What follows is a table of 10 point defects in crystals that contain titanium, each given with its defect formation energy, maximum shift of a host atom and outward shift of the neighbours. None of these figures was measured: they come from calculations with SevenNet-l3i5, carried out in SevenNet.

<table>
<tr><th>crystal</th><th>crystal structure</th><th>defect</th><th>defect formation energy (eV)</th><th>max. shift of a host atom (Å)</th><th>mean outward shift of neighbours (Å)</th></tr>
<tr><td>MgTiO3</td><td>–</td><td>Ti-on-Mg antisite, sheet, cell of 30 atoms</td><td>−0.24</td><td>0.19</td><td>−0.19</td></tr>
<tr><td>HfTiO4</td><td>P2_1/m</td><td>Ti-on-Hf antisite, cell of 24 atoms</td><td>1.29</td><td>0.14</td><td>−0.08</td></tr>
<tr><td>Ti2AlN</td><td>P6_3/mmc</td><td>N-on-Al antisite, cell of 32 atoms</td><td>1.83</td><td>0.07</td><td>−0.01</td></tr>
<tr><td>Zr3Ti2Si3</td><td>P6_3/mcm</td><td>Ti vacancy, cell of 31 atoms</td><td>2.97</td><td>0.13</td><td>0.00</td></tr>
<tr><td>Ti3Be2Ga</td><td>P-3m1</td><td>Ga-on-Be antisite, cell of 36 atoms</td><td>−0.45</td><td>0.57</td><td>0.04</td></tr>
<tr><td>TiSi2</td><td>Fddd</td><td>Si-on-Ti antisite, −3% biaxial strain in the (010) plane, cell of 36 atoms</td><td>1.45</td><td>0.09</td><td>0.04</td></tr>
<tr><td>TiRu</td><td>CsCl type</td><td>Ti-on-Ru antisite, cell of 32 atoms</td><td>3.08</td><td>0.06</td><td>0.06</td></tr>
<tr><td>TiH2</td><td>fluorite</td><td>Ti vacancy, cell of 47 atoms</td><td>1.91</td><td>0.06</td><td>0.06</td></tr>
<tr><td>ZrTiN2</td><td>Amm2</td><td>Ti vacancy (site 1 of 3), cell of 23 atoms</td><td>3.00</td><td>0.15</td><td>0.12</td></tr>
<tr><td>Hf3Ti3N4O6</td><td>Cm</td><td>Hf vacancy (site 1 of 3), cell of 47 atoms</td><td>10.54</td><td>0.28</td><td>0.15</td></tr>
</table>

The largest outward shift of the neighbours in the table belongs to the Hf vacancy in Hf3Ti3N4O6 (0.15 Å), the smallest to the Ti-on-Mg antisite in MgTiO3 (−0.19 Å). There is a general tendency for the outward shift of the neighbours to be larger where the defect formation energy is higher. One departure from the rule concerns the N-on-Al antisite in Ti2AlN and the Ga-on-Be antisite in Ti3Be2Ga. Although the N-on-Al antisite in Ti2AlN has the higher defect formation energy (1.83 eV, compared with −0.45 eV), its outward shift of the neighbours of −0.01 Å is smaller than the 0.04 Å of the Ga-on-Be antisite in Ti3Be2Ga. A mean outward shift of the neighbours of 0.09 Å is found for the 3 entries that contain nitrogen, compared with −0.01 Å for the rest.

These energies describe neutral defects, where atoms are exchanged with the pure elements.